Calculated formation energy, volume per atom and density for crystals of space group P3m1 that contain antimony

The table below lists the formation energy, volume per atom and density of 8 crystals of space group P3m1 that contain antimony, calculated with SevenNet-l3i5 in SevenNet 0.13.0.

| crystal | formation energy (eV/atom) | volume per atom (Å³) | density (g/cm³) |
|---|---|---|---|
| AgSbSe2 | -0.11 | 31.4 | 5.1 |
| Cu7Ag2Sn2Sb | 0.07 | 15.9 | 8.9 |
| Al3SbN2 | -0.68 | 15.7 | 4.1 |
| Al3SbAs2 | -0.36 | 25.7 | 3.8 |
| AlGa3Sb3As | -0.17 | 28.4 | 5.0 |
| InCoAu2Sb | 0.18 | 21.2 | 10.8 |
| BaCd2BiSb | -0.50 | 34.9 | 6.6 |
| AlGa5Sb6 | -0.13 | 29.9 | 5.1 |

The density is highest for InCoAu2Sb and lowest for Al3SbAs2, at 10.8 g/cm³ and 3.8 g/cm³ respectively. The density and the formation energy tend to rise together: where the density is higher, the formation energy is usually higher too.

The trend does not hold for every pair. BaCd2BiSb has the higher density (6.6 g/cm³ against 5.0 g/cm³), yet its formation energy is lower than that of AlGa3Sb3As (-0.50 eV/atom against -0.17 eV/atom). Of the crystals in the table, 4 contain aluminium. Their mean density is 4.5 g/cm³, against 7.8 g/cm³ for the others.